Work function and mean nearest-neighbour distance in a set of films that contain antimony

Below are 9 films that contain antimony. Their work function and mean nearest-neighbour distance come from PBEsol calculations carried out in the unnamed plane-wave code.

| crystal | crystal structure | film | work function (eV) | mean nearest-neighbour distance (Å) |
|---|---|---|---|---|
| ThSb2(100) | – | 9 Å, Sb at the surface | 4.8 | 3.0675 |
| Hf5Sn6Sb4(0001) | – | 13 Å, Sb at the surface | 4.2 | 2.9358 |
| AuSn2Sb2(010) | – | 12 Å, Sb at the surface | 4.4 | 2.8718 |
| Zr6ZnSb2(10-10) | P-62m | 19.8 Å | 3.8 | 2.8225 |
| Bi2Sb2Te5S(010) | Cm | 6.4 Å | 4.6 | 2.7958 |
| AgSbSe(010) | Pnma | 8.6 Å | 4.8 | 2.5683 |
| Ga2SbAs(11-20) | R3m | 6.2 Å | 4.8 | 2.4969 |
| Mn2NiAuSb2(11-20) | R3m | 4.3 Å | 4.5 | 2.4581 |
| Al3SbP2(110) | – | 12 Å, Sb at the surface | 4.4 | 2.3862 |

Knowing the mean nearest-neighbour distance of a crystal in this table says little about its work function. Of all entries, ThSb2(100) has the largest mean nearest-neighbour distance (3.0675 Å) and Al3SbP2(110) has the smallest (2.3862 Å). Although the mean nearest-neighbour distance of Zr6ZnSb2(10-10) (2.8225 Å) is close to that of Bi2Sb2Te5S(010) (2.7958 Å), their work functions differ clearly: 3.8 eV against 4.6 eV.